**Computed maximum atomic spin moment and gap between filled and empty levels for a set of point defects in crystals that contain oxygen**

For 7 point defects in crystals that contain oxygen, the maximum atomic spin moment and gap between filled and empty levels were calculated with HLE16 using VASP. The results are given in the table below. Before the properties were calculated, each structure had been relaxed at the HSE06 level.

```
crystal   crystal structure                      defect  max. spin moment of an atom (μB)  gap between filled and empty levels (eV)
InGaZnO4                R3m  Mn-doped, cell of 28 atoms                               4.6                                     2.080
SiO2                  I-42d  Fe-doped, cell of 24 atoms                               3.5                                     0.385
Al4Bi2O9               Pbam  Ti-doped, cell of 30 atoms                               1.0                                     0.755
Ta2O5                  C2/c  Ir-doped, cell of 28 atoms                               0.9                                     0.299
NbGaO4                 C2/m                      25% Zn                               0.7                                     0.464
MgTi2O5                Cmcm   P-doped, cell of 48 atoms                               0.5                                     1.222
CaTiO3                 Pnma   P-doped, cell of 40 atoms                               0.4                                     0.678
```

Of the crystals in the table, Mn-doped InGaZnO4 had the largest gap between filled and empty levels (2.080 eV) and Ir-doped Ta2O5 the smallest gap between filled and empty levels (0.299 eV). The maximum atomic spin moment and the gap between filled and empty levels did not show any consistent trend with respect to each other in this set.